Crystals that contain strontium: maximum atomic spin moment, formation energy and volume per atom

Here we look at 10 crystals that contain strontium. For each one, the table gives the maximum atomic spin moment, formation energy and volume per atom, calculated with PBE+U using VASP 6.6.1.

| crystal | max. spin moment of an atom (μB) | formation energy (eV/atom) | volume per atom (Å³) |
|---|---|---|---|
| SrEu2BiSb4 (I4/mcm) | 6.8 | −0.587 | 32.52 |
| Sr4GdGa9 (R-3m) | 7.1 | −0.373 | 23.85 |
| Sr5NiSn3O12 (P31m) | 1.7 | −2.557 | 14.76 |
| SrCoGeO4 (Pnma) | 2.7 | −2.314 | 14.52 |
| Sr3CaNi2O6 (Cm) | 1.6 | −2.360 | 14.39 |
| Sr2CrAl3O8 (P2_1) | 2.9 | −3.157 | 14.27 |
| Sr3VRhO6 (R-3c) | 1.9 | −2.590 | 13.69 |
| Sr2Mn3CuO6 (Fmmm) | 3.4 | −1.963 | 13.64 |
| Sr3CrAlO6 (R-3c) | 2.9 | −2.998 | 13.26 |
| Sr2CrMoO6 (P-1) | 2.8 | −2.727 | 12.53 |

There is a tendency in the table: where the volume per atom is larger, the formation energy is usually higher as well. It is a tendency, not a strict law, so some crystals may not follow it. Sr5NiSn3O12 does not follow this pattern. Its volume per atom of 14.76 Å³ is larger than the 13.64 Å³ of Sr2Mn3CuO6, yet its formation energy, −2.557 eV/atom, is lower than that of Sr2Mn3CuO6 (−1.963 eV/atom). Likewise, Sr2CrAl3O8 and Sr2CrMoO6 do not fit the tendency. The volume per atom of Sr2CrAl3O8 (14.27 Å³) is larger than that of Sr2CrMoO6 (12.53 Å³), while the formation energy of Sr2CrAl3O8 (−3.157 eV/atom) is lower than the formation energy of Sr2CrMoO6 (−2.727 eV/atom).